# The minimum direct gaps of crystals of space group P3m1

Here we turn to 12 crystals of space group P3m1. Their minimum direct gaps, as calculated with WC in GPAW 26.7.0, are listed in the table that follows. The geometries entering these calculations come from a prior relaxation with r2SCAN. We should add that the mean atomic mass does not come from the calculations, since it is fixed by the chemical formula alone.

```
crystal,minimum direct gap (eV),mean atomic mass (u)
Ge3TeSeS,0.63,76
GaIn5P6,0.39,69
Ga3InP4,0.83,56
GaB2SbP2,0.53,46
MgZn2Te3,1.23,90
Zn2SeS,1.33,60
B3AsP2,2.71,28
ZnPbTeSe,0.95,120
MgCd2Te3,0.95,105
Ga5InN6,0.66,46
GaAlN2,2.66,31
InB2PN2,0.34,33
```

In the table, B3AsP2 has the largest minimum direct gap and InB2PN2 the smallest, with values of 2.71 eV and 0.34 eV respectively. In this table, the mean atomic mass and the minimum direct gap show no clear relation to each other. Among the crystals, 4 contain indium. Their minimum direct gap averages 0.56 eV, and that of the others averages 1.37 eV. We should keep in mind that such calculations say nothing about whether every one of these crystals can be made. Some of them are known only on paper.